### Crystals that contain tantalum and their calculated mean nearest-neighbour distance, minimum direct gap, minimum optical phonon frequency and maximum zone-centre phonon frequency without LO shift

The values in the table come from r2SCAN calculations in the unnamed plane-wave code and give the mean nearest-neighbour distance, minimum direct gap, minimum optical phonon frequency and maximum zone-centre phonon frequency without LO shift of 7 crystals that contain tantalum.

| crystal | structure | mean nearest-neighbour distance (Å) | minimum direct gap (eV) | min. optical phonon at Γ (cm⁻¹) | max. phonon at Γ, no LO shift (cm⁻¹) |
|---|---|---|---|---|---|
| Na3TaSe4 | I-43m | 2.6524 | 2.0 | 58 | 267.9 |
| LiTaCu2Se4 | P-42m | 2.4576 | 2.1 | 73 | 391.3 |
| Ta2O5 | Pmmn | 1.9014 | 3.5 | 27 | 1005.2 |
| TaInO4 | P2/c | 1.9623 | 4.4 | 108 | 820.4 |
| TaGaO4 | I4_1/amd | 1.8386 | 4.2 | 118 | 947.5 |
| Ba2TaInO6 | Fm-3m | 2.1965 | 4.8 | 69 | 817.3 |
| TaGaCd2As4 | Pmm2 | 2.4925 | 0.5 | 38 | 259.4 |

The mean nearest-neighbour distance ranges from 1.8386 Å for TaGaO4 to 2.6524 Å for Na3TaSe4. The maximum zone-centre phonon frequency without LO shift and the mean nearest-neighbour distance largely run against each other: a higher maximum zone-centre phonon frequency without LO shift usually comes with a smaller mean nearest-neighbour distance. An exception is Na3TaSe4: its maximum zone-centre phonon frequency without LO shift of 267.9 cm⁻¹ is higher than that of TaGaCd2As4 (259.4 cm⁻¹), while its mean nearest-neighbour distance of 2.6524 Å is larger than that of TaGaCd2As4 (2.4925 Å).